**Crystals of space group Pmmn: volume per atom and Young's modulus**

In this exercise we work with 15 crystals of space group Pmmn, whose volume per atom and Young's modulus were computed at the PBEsol level in VASP.

```
crystal,volume per atom (Å³),Young's modulus (GPa)
InPtSn,21.877,93.23
ScAlN2,9.816,397.79
CuAg,14.192,96.67
NaTa3O8,14.282,68.77
PtRu5,13.583,454.51
CaYb,38.909,21.00
Zr2CN,12.297,439.53
MgPbS2,21.741,83.80
ScInN2,11.890,286.44
RuC2,9.227,249.20
Pb2SeS,27.076,78.90
Ru3Sb,14.809,210.62
AlAg,16.094,111.02
MgCdO2,11.284,185.64
Na4SeS,24.248,41.94
```

If the rows are compared pairwise, the one with the larger volume per atom usually has the lower Young's modulus. Compare PtRu5 with RuC2. With 13.583 Å³ against 9.227 Å³, PtRu5 has the larger volume per atom, and still its Young's modulus is higher: 454.51 GPa against 249.20 GPa.

Averaged over the 3 crystals that contain nitrogen, the Young's modulus comes to 374.59 GPa, compared with 141.28 GPa for the rest. Reading down the column, PtRu5 has the highest Young's modulus, 454.51 GPa, and CaYb the lowest, 21.00 GPa.